Crystals of space group R3c: computed lattice parameter c, minimum optical phonon frequency and Debye temperature

The calculations covered 9 crystals of space group R3c. They were done in LAMMPS with rigid-ion Morse. The table records the lattice parameter c, minimum optical phonon frequency and Debye temperature for each.

| crystal | c (Å) | min. optical phonon at Γ (cm⁻¹) | elastic Debye temperature (K) |
|---|---|---|---|
| MnSnO3 | 14.18 | 132.1 | 553.8 |
| NiSnO3 | 14.20 | 144.6 | 572.9 |
| ZrZnO3 | 14.45 | 120.3 | 600.6 |
| ZnSiO3 | 12.92 | 169.2 | 605.5 |
| ZrMnO3 | 14.50 | 139.1 | 605.6 |
| CrFeO3 | 13.51 | 223.6 | 720.2 |
| MgTiO3 | 13.63 | 210.5 | 788.0 |
| ScAlO3 | 13.62 | 216.1 | 796.1 |
| MgSiO3 | 12.72 | 200.0 | 801.4 |

Minimum optical phonon frequency and Debye temperature tended to rise together. A higher minimum optical phonon frequency usually came with a higher Debye temperature. CrFeO3 went against this. Its minimum optical phonon frequency was higher than that of MgSiO3 (223.6 cm⁻¹ against 200.0 cm⁻¹). Yet its Debye temperature was lower: 720.2 K against 801.4 K. The Debye temperature was highest for MgSiO3 (801.4 K) and lowest for MnSnO3 (553.8 K).